## Computed defect formation energy, density of states near the Fermi level and maximum shift of a host atom of point defects in crystals that contain silicon

We calculated the defect formation energy, density of states near the Fermi level and maximum shift of a host atom of 10 point defects in crystals that contain silicon with r2SCAN in the unnamed plane-wave code, and the table collects the results.

```
crystal,crystal structure,defect,defect formation energy (eV),DOS within 0.4 eV of the Fermi level (states/eV per atom),max. shift of a host atom (Å)
TiTaSi4,F222,"Ti vacancy, cell of 47 atoms",4.003,0.28,0.149
HfTi7Si8,Pm,"Ti vacancy (site 6 of 7), cell of 31 atoms",3.498,0.43,0.117
Y2AlSi2,Immm,"Al-on-Y antisite, cell of 35 atoms",3.190,0.39,0.086
W3MoSi8,Cmmm,"Si vacancy (next to 3 Mo, 5 Si and 2 W), cell of 35 atoms",2.754,0.28,0.148
CoSi2,fluorite,"Si vacancy, cell of 47 atoms",2.496,0.40,0.126
TaNbSi2C4,P3m1,"Ta interstitial, cell of 33 atoms",2.480,0.24,1.576
Si4GeSn3,P2,"Ge vacancy, cell of 31 atoms",1.906,0.16,0.625
Si9GeC4,Cm,"Si vacancy (site 5 of 9), cell of 41 atoms",1.863,0.15,0.455
ZrTiSi4,Amm2,"Si vacancy (site 1 of 4), cell of 29 atoms",1.091,0.28,0.324
SiGe2Sn,Pmn2_1,"Ge-on-Si antisite, cell of 32 atoms",-0.055,0.03,0.045
```

A higher density of states near the Fermi level tends to go with a higher defect formation energy in this table. The tendency does not hold for the Si vacancy in CoSi2 and the Ti vacancy in TiTaSi4. Although the Si vacancy in CoSi2 has the higher density of states near the Fermi level, 0.40 states/eV per atom compared with 0.28 states/eV per atom, its defect formation energy of 2.496 eV is lower than the 4.003 eV of the Ti vacancy in TiTaSi4. Another exception is the Si vacancy in ZrTiSi4 compared with the Ta interstitial in TaNbSi2C4. Although the Si vacancy in ZrTiSi4 has the higher density of states near the Fermi level, 0.28 states/eV per atom against 0.24 states/eV per atom for the Ta interstitial in TaNbSi2C4, it has a lower defect formation energy: 1.091 eV against 2.480 eV. The Ti vacancy in HfTi7Si8 has the highest density of states near the Fermi level in the table, 0.43 states/eV per atom, and the Ge-on-Si antisite in SiGe2Sn the lowest, 0.03 states/eV per atom. A mean density of states near the Fermi level of 0.11 states/eV per atom holds for the 3 crystals that contain germanium, against 0.33 states/eV per atom for the rest.

Defect energies are given for neutral defects, with atoms exchanged with the pure elements.